Below, 14 films with (100) faces are compared by their mean nearest-neighbour distance and surface energy, each calculated with SevenNet-0 as implemented in SevenNet.

```
crystal	crystal structure	film	mean nearest-neighbour distance (Å)	surface energy (J/m²)
Ag2S(100)	Cmcm	4.6 Å	2.392	0.145
GaNi2Bi(100)	Pmn2_1	8.1 Å	2.489	0.898
ZrO2(100)	P4_2/nmc	3.6 Å	2.034	0.809
NiCu2(100)	Immm	3.7 Å	2.390	1.895
Sr4Sb2O(100)	I4/mmm	7.5 Å	2.841	0.482
HfNbO4(100)	P-42_1m	9.6 Å	1.990	0.925
LaNi2Si2(100)	I4/mmm	4.1 Å	2.353	1.102
Sc2AlSi2(100)	P4/mbm	9.8 Å	2.568	1.351
Ti6CN5(100)	C2/m	4.5 Å	2.052	2.707
Mg2SnO4(100)	Pbam	10.4 Å	2.034	1.353
Bi2SO2(100)	I4/mmm	7.6 Å	2.316	0.312
LaNi2B2C(100)	I4/mmm	3.8 Å	1.799	1.243
TaW(100)	Cmmm	8.1 Å	2.727	3.343
WMo(100)	Cmmm	6.4 Å	2.557	4.221
```

- The highest surface energy in the table belongs to WMo(100) (4.221 J/m²), and the lowest to Ag2S(100) (0.145 J/m²).
- Knowing the mean nearest-neighbour distance of a crystal here tells us little about its surface energy.
- Compare ZrO2(100) (mean nearest-neighbour distance 2.034 Å, surface energy 0.809 J/m²) with Ti6CN5(100) (mean nearest-neighbour distance 2.052 Å, surface energy 2.707 J/m²): nearly equal in mean nearest-neighbour distance, yet clearly apart in surface energy.
- Of the crystals in the table, 5 contain oxygen. Their mean surface energy is 0.776 J/m², against 1.878 J/m² for the others.